All values in the table were calculated with PBEsol in the unnamed code and give the outward shift of the neighbours, density of states near the Fermi level, maximum shift of a host atom and defect formation energy of 9 indium vacancies.

| crystal | crystal structure | defect | mean outward shift of neighbours (Å) | DOS within 0.4 eV of the Fermi level (states/eV per atom) | max. shift of a host atom (Å) | defect formation energy (eV) |
|---|---|---|---|---|---|---|
| Sc3InO | Pm-3m | In vacancy, cell of 34 atoms | 0.00 | 0.7 | 0.0 | 3.645 |
| In2CuO4 | spinel | In vacancy, cell of 27 atoms | 0.18 | 0.6 | 0.2 | 6.063 |
| RbIn2Au4 | I4/mcm | In vacancy, cell of 27 atoms | -0.04 | 0.3 | 0.1 | 1.640 |
| Ca3InO | Pm-3m | In vacancy, cell of 34 atoms | 0.06 | 0.5 | 0.1 | 1.685 |
| GaInP2 | R-3m | In vacancy, cell of 27 atoms | 0.09 | 0.5 | 0.1 | 1.959 |
| In3Cu8Ag | R3m | In vacancy (next to 1 Ag, 12 Cu and 3 In), cell of 35 atoms | -0.05 | 0.4 | 0.4 | 1.214 |
| In4CuAg | I422 | In vacancy, cell of 23 atoms | -0.05 | 0.4 | 0.3 | 0.776 |
| Ca2In8Ag | P4/mmm | In vacancy (site 2 of 3), cell of 32 atoms | -0.06 | 0.4 | 0.2 | 0.963 |
| Ac3In | P6_3/mmc | In vacancy, cell of 23 atoms | 0.05 | 1.3 | 0.1 | 1.979 |

A larger outward shift of the neighbours mostly goes with a higher defect formation energy. Against this tendency, the In vacancy in Ca3InO has a larger outward shift of the neighbours than the In vacancy in Sc3InO (0.06 Å and 0.00 Å) and still a lower defect formation energy (1.685 eV and 3.645 eV). For the 3 crystals that contain oxygen, the mean defect formation energy is 3.798 eV, compared with 1.422 eV for the rest. All defects are neutral. Their energies are given for exchange of atoms with the pure elements.